## Transverse speed of sound and bulk modulus of crystals of three elements

For this exercise I calculated the transverse speed of sound and bulk modulus of 15 crystals of three elements with MACE-MPA-0, running MACE 0.3.16, and collected the results in the table below.

| crystal | structure | transverse speed of sound (km/s) | bulk modulus (GPa) |
|---|---|---|---|
| AlGa5N6 | Cm | 4.30 | 158.2 |
| VCo6Si6 | P6/mmm | 3.96 | 188.9 |
| ZrV2N3 | C2/m | 3.66 | 206.1 |
| MgZn3O4 | Pm-3m | 3.60 | 173.6 |
| Co3NiSi2 | Pm | 3.59 | 224.6 |
| GeTeO4 | Cmmm | 3.17 | 163.7 |
| ZnGeO3 | C2/m | 2.89 | 136.3 |
| Nb6AlIn | Pm-3 | 2.85 | 122.0 |
| ZrVS4 | Pc | 2.66 | 83.8 |
| HfIrAs | half-Heusler | 2.11 | 183.0 |
| FeNiAu2 | P4/mmm | 1.88 | 155.1 |
| NiRuBi2 | P-3m1 | 1.74 | 96.7 |
| YPdSn | half-Heusler | 1.61 | 65.6 |
| LaPb2Bi | P4/mmm | 1.18 | 50.0 |
| TlAg3Se2 | C2/m | 1.07 | 31.3 |

Crystals with a higher bulk modulus mostly have a higher transverse speed of sound as well. Not every pair fits. The transverse speed of sound of Co3NiSi2 is lower than that of AlGa5N6 (3.59 km/s against 4.30 km/s), although the bulk modulus of Co3NiSi2 is higher (224.6 GPa against 158.2 GPa). No crystal in the table has a bulk modulus above that of Co3NiSi2 (224.6 GPa) or below that of TlAg3Se2 (31.3 GPa).